## Results for cobalt-doped crystals: substitution energy, distance to the site's neighbours and change in volume per atom

The table below lists the substitution energy, distance to the site's neighbours and change in volume per atom of 8 cobalt-doped crystals, as calculated with SevenNet-l3i5 in SevenNet 0.13.0.

<table>
<tr><th>crystal</th><th>crystal structure</th><th>defect</th><th>substitution energy (eV)</th><th>mean distance to neighbours (Å)</th><th>change in volume (%)</th></tr>
<tr><td>SiGe</td><td>C2/m</td><td>Co-doped, cell of 32 atoms</td><td>0.90</td><td>2.2124</td><td>-0.67</td></tr>
<tr><td>MnB2</td><td>P6/mmm</td><td>Co-doped, cell of 24 atoms</td><td>0.65</td><td>2.2449</td><td>0.16</td></tr>
<tr><td>NiCu</td><td>P4/mmm</td><td>Co-doped, cell of 32 atoms</td><td>0.13</td><td>2.5148</td><td>0.22</td></tr>
<tr><td>GaP</td><td>zinc blende</td><td>Co-doped, cell of 54 atoms</td><td>0.86</td><td>2.1908</td><td>-1.35</td></tr>
<tr><td>HfPtSi</td><td>Pnma</td><td>Co-doped, cell of 24 atoms</td><td>0.72</td><td>2.3832</td><td>-1.35</td></tr>
<tr><td>GaCuTe2</td><td>R-3m</td><td>Co-doped, cell of 28 atoms</td><td>-0.08</td><td>2.6108</td><td>-0.48</td></tr>
<tr><td>LiH</td><td>rock salt</td><td>Co-doped, cell of 54 atoms</td><td>0.75</td><td>1.6121</td><td>-1.14</td></tr>
<tr><td>Hf2Mn</td><td>Fd-3m</td><td>Co-doped, cell of 24 atoms</td><td>-0.27</td><td>2.8960</td><td>-0.22</td></tr>
</table>

As a rule, though not without exceptions, the crystals with the larger distance to the site's neighbours are those with the lower substitution energy. This does not hold for Co-doped SiGe and Co-doped LiH. The distance to the site's neighbours is 2.2124 Å for Co-doped SiGe and 1.6121 Å for Co-doped LiH, whereas the substitution energy is 0.90 eV for Co-doped SiGe and 0.75 eV for Co-doped LiH, so that the substitution energy of Co-doped SiGe is higher. The highest substitution energy in the table belongs to Co-doped SiGe (0.90 eV). The lowest belongs to Co-doped Hf2Mn (-0.27 eV). Defect energies are stated for neutral defects, with atoms exchanged with the pure elements.